Using PET-OMAD-S+D3(BJ) within UPET, we calculated the elastic constant C44 and mean nearest-neighbour distance of 7 crystals that contain barium. The results are collected in the table.

```
crystal         structure  C44 (GPa)  mean nearest-neighbour distance (Å)
BaTiO3   cubic perovskite        128                               2.1369
BaSnO3   cubic perovskite         97                               2.2193
BaHfS3               P4mm         35                               2.6494
BaAg2S2             P-3m1         11                               2.6692
BaNa2S2             P-3m1         25                               2.8330
K2BaS2              P-3m1         17                               3.0365
BaCl2            fluorite          6                               3.1025
```

Among the crystals considered, BaCl2 has the largest mean nearest-neighbour distance (3.1025 Å), while BaTiO3 has the smallest (2.1369 Å). With some exceptions, the crystals with a higher elastic constant C44 show a smaller mean nearest-neighbour distance. A counterexample is given by BaNa2S2 and BaAg2S2. With an elastic constant C44 of 25 GPa, BaNa2S2 exceeds BaAg2S2 (11 GPa) in this respect, but its mean nearest-neighbour distance, 2.8330 Å, is larger than the 2.6692 Å found for BaAg2S2.